This page gives calculated band gap, ionisation energy and electron affinity for 7 films with (0001) faces. The calculations were done in VASP at the r2SCAN+D3(BJ) level. All geometries were relaxed with PBE beforehand.

```
crystal         crystal structure                     film  band gap (eV)  ionisation energy (eV)  electron affinity (eV)
Al2O3(0001)                  R-3c                   17.5 Å            5.6                     6.9                    1.31
Lu2O3(0001)                 P-3m1                   17.3 Å            4.6                     6.9                    2.35
GeO2(0001)                      –   10 Å, O at the surface            3.8                     8.7                    4.86
Si3N4(0001)                P6_3/m                    4.4 Å            1.6                     6.0                    4.46
Li3Bi(0001)              P6_3/mmc                    4.3 Å            1.2                     3.0                    1.84
Ge3N4(0001)                P6_3/m                    7.8 Å            1.0                     6.2                    5.15
Ge5Se4O6(0001)                  –  10 Å, Se at the surface            0.2                     5.6                    5.41
```

There is a rough trend that the band gap is smaller where the electron affinity is larger. GeO2(0001) and Li3Bi(0001) go the other way. Although the electron affinity of GeO2(0001) (4.86 eV) is larger than that of Li3Bi(0001) (1.84 eV), the band gap of GeO2(0001) (3.8 eV) is larger than that of Li3Bi(0001) (1.2 eV). In terms of electron affinity, Al2O3(0001) sits at the low end with 1.31 eV and Ge5Se4O6(0001) at the high end with 5.41 eV. Looking at the 3 crystals that contain germanium, their electron affinity averages 5.14 eV. The other crystals average 2.49 eV.